**Results for crystals of space group P2/m: Fermi velocity and density of states near the Fermi level**

Calculated values of Fermi velocity and density of states near the Fermi level follow for 17 crystals of space group P2/m. Method: PBEsol. Program: FLEUR. Structures were not relaxed in these runs. They had been relaxed earlier with PBE. Unlike the other columns, mean atomic mass is not a calculated value. It is set by the formula.

```json
[
  {"crystal": "Ag3Pt", "mean Fermi velocity (×10⁵ m/s)": 7.9, "mean atomic mass (u)": 129.7, "DOS within 0.2 eV of the Fermi level (states/eV per atom)": 0.35},
  {"crystal": "Cu3Pt", "mean Fermi velocity (×10⁵ m/s)": 6.1, "mean atomic mass (u)": 96.4, "DOS within 0.2 eV of the Fermi level (states/eV per atom)": 0.41},
  {"crystal": "W3Mo", "mean Fermi velocity (×10⁵ m/s)": 7.2, "mean atomic mass (u)": 161.9, "DOS within 0.2 eV of the Fermi level (states/eV per atom)": 0.50},
  {"crystal": "Ti2SiGe", "mean Fermi velocity (×10⁵ m/s)": 3.4, "mean atomic mass (u)": 49.1, "DOS within 0.2 eV of the Fermi level (states/eV per atom)": 0.60},
  {"crystal": "TiTaAg2", "mean Fermi velocity (×10⁵ m/s)": 3.8, "mean atomic mass (u)": 111.1, "DOS within 0.2 eV of the Fermi level (states/eV per atom)": 0.83},
  {"crystal": "CoCu2Ag", "mean Fermi velocity (×10⁵ m/s)": 2.9, "mean atomic mass (u)": 73.5, "DOS within 0.2 eV of the Fermi level (states/eV per atom)": 0.86},
  {"crystal": "Fe2CoCu", "mean Fermi velocity (×10⁵ m/s)": 2.9, "mean atomic mass (u)": 58.5, "DOS within 0.2 eV of the Fermi level (states/eV per atom)": 0.87},
  {"crystal": "Fe2NiPt", "mean Fermi velocity (×10⁵ m/s)": 3.1, "mean atomic mass (u)": 91.4, "DOS within 0.2 eV of the Fermi level (states/eV per atom)": 0.89},
  {"crystal": "TiTaAl2", "mean Fermi velocity (×10⁵ m/s)": 2.8, "mean atomic mass (u)": 70.7, "DOS within 0.2 eV of the Fermi level (states/eV per atom)": 0.90},
  {"crystal": "Fe2CoPd", "mean Fermi velocity (×10⁵ m/s)": 2.7, "mean atomic mass (u)": 69.3, "DOS within 0.2 eV of the Fermi level (states/eV per atom)": 1.00},
  {"crystal": "NiPtMo2", "mean Fermi velocity (×10⁵ m/s)": 4.4, "mean atomic mass (u)": 111.4, "DOS within 0.2 eV of the Fermi level (states/eV per atom)": 1.04},
  {"crystal": "Fe2CoPt", "mean Fermi velocity (×10⁵ m/s)": 2.7, "mean atomic mass (u)": 91.4, "DOS within 0.2 eV of the Fermi level (states/eV per atom)": 1.04},
  {"crystal": "MnFeCo2", "mean Fermi velocity (×10⁵ m/s)": 2.6, "mean atomic mass (u)": 57.2, "DOS within 0.2 eV of the Fermi level (states/eV per atom)": 1.07},
  {"crystal": "MnFe3", "mean Fermi velocity (×10⁵ m/s)": 2.5, "mean atomic mass (u)": 55.6, "DOS within 0.2 eV of the Fermi level (states/eV per atom)": 1.07},
  {"crystal": "Ti2FeMo", "mean Fermi velocity (×10⁵ m/s)": 3.1, "mean atomic mass (u)": 61.9, "DOS within 0.2 eV of the Fermi level (states/eV per atom)": 1.15},
  {"crystal": "MnCo3", "mean Fermi velocity (×10⁵ m/s)": 2.4, "mean atomic mass (u)": 57.9, "DOS within 0.2 eV of the Fermi level (states/eV per atom)": 1.22},
  {"crystal": "NiPtRu2", "mean Fermi velocity (×10⁵ m/s)": 3.0, "mean atomic mass (u)": 114.0, "DOS within 0.2 eV of the Fermi level (states/eV per atom)": 1.53}
]
```

The Fermi velocity ranges from 2.4 ×10⁵ m/s for MnCo3 to 7.9 ×10⁵ m/s for Ag3Pt. Sorting by density of states near the Fermi level roughly reverses the order by Fermi velocity. A higher density of states near the Fermi level mostly means a lower Fermi velocity.

NiPtMo2 and CoCu2Ag do not fit. With 1.04 states/eV per atom against 0.86 states/eV per atom, NiPtMo2 has the higher density of states near the Fermi level. Its Fermi velocity, 4.4 ×10⁵ m/s, is nonetheless higher than that of CoCu2Ag, 2.9 ×10⁵ m/s. Compare also Ti2FeMo with Fe2CoPd. The density of states near the Fermi level is higher for Ti2FeMo (1.15 states/eV per atom) than for Fe2CoPd (1.00 states/eV per atom). The Fermi velocity does not follow. It is higher for Ti2FeMo (3.1 ×10⁵ m/s) than for Fe2CoPd (2.7 ×10⁵ m/s). For crystals that contain cobalt (6 of them), the average Fermi velocity is 2.7 ×10⁵ m/s. For the others it is 4.3 ×10⁵ m/s.